The following table summarises energy above the bulk and mean nearest-neighbour distance for 15 sheets that contain tellurium. The values were computed in UPET 0.3.1 at the PET-OMAD-S+D3(BJ) level.

```
crystal              form  energy above the bulk (J/m²)  mean nearest-neighbour distance (Å)
Bi2Te3           3 layers                           0.7                                3.058
Bi3SbTe6     single layer                           0.7                                3.019
BiSbTe3      single layer                           0.8                                3.013
Bi2Sb4Te9    single layer                           0.8                                2.993
BiSb5Te6Se3  single layer                           0.7                                2.948
Bi2TeSe2         2 layers                           0.7                                2.908
Sb2TeSe2         3 layers                           0.7                                2.878
BiAsTe2Se        2 layers                           0.8                                2.877
Bi2TeSeS     single layer                           0.6                                2.861
Bi4Te3S3     single layer                           0.6                                2.824
Sb2TeSeS     single layer                           0.7                                2.791
ScSbTeSe2        2 layers                           1.0                                2.762
In2TeSe      single layer                           0.5                                2.715
Al2TeSe          3 layers                           0.5                                2.530
Mo2TeS3      single layer                           0.9                                2.433
```

For Bi2Te3, a mean nearest-neighbour distance of 3.058 Å is obtained, the largest in the table. The smallest, 2.433 Å, is obtained for Mo2TeS3. No clear relation between the mean nearest-neighbour distance and the energy above the bulk is found in this table.